The table lists the Grüneisen parameter and volume per atom of 10 crystals of the CsCl type, calculated with LDA in Quantum ESPRESSO 7.5. Mean atomic masses are derived from the formulas, not from the calculations.

| crystal | Grüneisen parameter at 300 K | volume per atom (Å³) | mean atomic mass (u) |
|---|---|---|---|
| LaTl | 1.524 | 29.1 | 171.64 |
| CaTl | 1.579 | 26.4 | 122.23 |
| YMg | 1.215 | 25.4 | 56.61 |
| YHg | 1.735 | 23.8 | 144.75 |
| NbMo | 1.567 | 16.0 | 94.43 |
| VW | 1.665 | 13.8 | 117.39 |
| AlRh | 1.965 | 12.8 | 64.95 |
| AlNi | 1.969 | 11.4 | 42.84 |
| AlCo | 1.674 | 10.9 | 42.96 |
| MnSi | 2.225 | 10.3 | 41.51 |

The Grüneisen parameter ranges from 1.215 for YMg to 2.225 for MnSi. A larger volume per atom mostly goes with a smaller Grüneisen parameter in these crystals. Counter to this, YHg combines a larger volume per atom than VW (23.8 Å³ against 13.8 Å³) with a larger Grüneisen parameter (1.735 against 1.665). A further exception is AlRh. Its volume per atom of 12.8 Å³ is larger than the 10.9 Å³ of AlCo, yet its Grüneisen parameter of 1.965 is larger than the 1.674 of AlCo.